Using FLEUR at the WC level, the maximum atomic spin moment and density of states near the Fermi level were worked out for 14 films with (111) faces, as the table shows. The structures used here had first been relaxed with PBEsol.

\begin{tabular}{lrrrr}
\hline
crystal & crystal structure & film & max. spin moment of an atom (μB) & DOS within 0.2 eV of the Fermi level (states/eV per atom) \\
\hline
FeCo(111) & – & 8 Å, Co at the surface & 1.48 & 1.57 \\
Fe3Ni(111) & Cu3Au type & 6.0 Å & 2.60 & 1.21 \\
VNi2Si3(111) & – & 12 Å, V at the surface & 1.22 & 0.60 \\
GaNi3(111) & Cu3Au type & 8.1 Å & 0.30 & 0.99 \\
ZrTi(111) & – & 10 Å, Ti at the surface & 0.71 & 1.63 \\
Fe(111) & bcc & 7.2 Å & 2.66 & 1.30 \\
Fe3Ge(111) & Cu3Au type & 8.3 Å & 2.29 & 0.70 \\
FeNi3(111) & Cu3Au type & 6.0 Å & 2.90 & 0.98 \\
Fe3Pt(111) & Cu3Au type & 6.4 Å & 2.81 & 1.30 \\
Ni(111) & fcc & 8.0 Å & 0.69 & 1.73 \\
GaFe3(111) & Cu3Au type & 8.3 Å & 2.43 & 0.99 \\
Mo3S2O4(111) & – & 8 Å, S at the surface & 1.23 & 0.66 \\
Mn3Ge(111) & Cu3Au type & 8.3 Å & 2.04 & 1.32 \\
Co(111) & fcc & 18.0 Å & 1.76 & 1.07 \\
\hline
\end{tabular}

The densities of states near the Fermi level did not follow the maximum atomic spin moments in any evident way. The 7 crystals that contain iron had a mean maximum atomic spin moment of 2.45 μB, the rest one of 1.14 μB.